For 9 crystals of space group R3m, the volume per atom and formation energy were calculated with PBEsol in VASP 6.6.1, and the results are collected in the following table. It should be borne in mind that the mean atomic mass is determined by the chemical formula alone and was not calculated.

```
crystal      volume per atom (Å³)  formation energy (eV/atom)  mean atomic mass (u)
In2AsP                     26.792                       -0.19                    84
AlGa4SbAs4                 23.910                       -0.28                    73
BaNb3O6                    12.143                       -2.33                    51
Mg3Hg2Se3S2                25.841                       -0.83                    78
Si2Sn3                     28.404                        0.12                    82
CsKZnS2O6                  15.313                       -1.64                    36
AgPO3                      13.520                       -1.23                    37
AuAsPCl                    21.566                        0.15                    85
HfSn3Se4S4                 24.566                       -0.60                    82
```

Of all entries, the volume per atom of Si2Sn3 is the largest, with 28.404 Å³. The volume per atom of BaNb3O6 is the smallest, with 12.143 Å³. In general, a higher formation energy is accompanied by a larger volume per atom, although the relation is not strict.

An exception is provided by AuAsPCl and Mg3Hg2Se3S2. The formation energy is higher for AuAsPCl, at 0.15 eV/atom compared with -0.83 eV/atom, yet the volume per atom of AuAsPCl is smaller, at 21.566 Å³ compared with 25.841 Å³. Averaged over the 3 crystals that contain oxygen, the volume per atom amounts to 13.659 Å³. For the rest of the table the corresponding mean is 25.180 Å³.